# Crystals of four elements: calculated densities of states near the Fermi level

The values in the table below are the densities of states near the Fermi level of 19 crystals of four elements, calculated with PBE using FLEUR MaX-R8.1. Before these calculations, the structures were relaxed with PBEsol. Unlike the other columns, the mean atomic mass was not calculated but simply taken from the formula.

| crystal | structure | DOS within 0.2 eV of the Fermi level (states/eV per atom) | mean atomic mass (u) |
|---|---|---|---|
| Zn3Ge2As2O2 | I4/mmm | 0.07 | 58.14 |
| VCrB7C | Pm | 0.12 | 19.06 |
| TaNbAsP | Imm2 | 0.14 | 94.94 |
| Zr2ZnCuSi4 | P-4m2 | 0.15 | 52.96 |
| Ta3CrCN3 | Pm | 0.16 | 81.11 |
| Nb2WCN2 | P3m1 | 0.19 | 68.28 |
| CdHgSn2S4 | P3m1 | 0.19 | 84.83 |
| PdPt5SiGe2 | Amm2 | 0.21 | 139.46 |
| ZrHfWC3 | P3m1 | 0.25 | 81.60 |
| BaNb2PbO6 | P4/mmm | 0.29 | 62.63 |
| ScPb2PS6 | Fm-3m | 0.45 | 68.27 |
| TiPtSiP | P4/nmm | 0.47 | 75.50 |
| ZrHfCo4Si4 | C2/m | 0.49 | 61.78 |
| LuMgIn3Tl3 | P-4m2 | 0.51 | 144.61 |
| LaYTi2Se6 | Fm-3m | 0.52 | 79.74 |
| HfTi2TaSi4 | Pmmm | 0.54 | 70.94 |
| AlNiCuRh | P4mm | 0.72 | 63.03 |
| TiTaAl3Co3 | Pmm2 | 0.91 | 60.82 |
| TiNiWMo | F-43m | 1.25 | 96.59 |

As far as this table goes, the mean atomic mass shows no clear dependence on the density of states near the Fermi level. For LuMgIn3Tl3 and LaYTi2Se6 the density of states near the Fermi level is nearly the same, 0.51 states/eV per atom against 0.52 states/eV per atom, whereas the mean atomic mass differs markedly, 144.61 u against 79.74 u.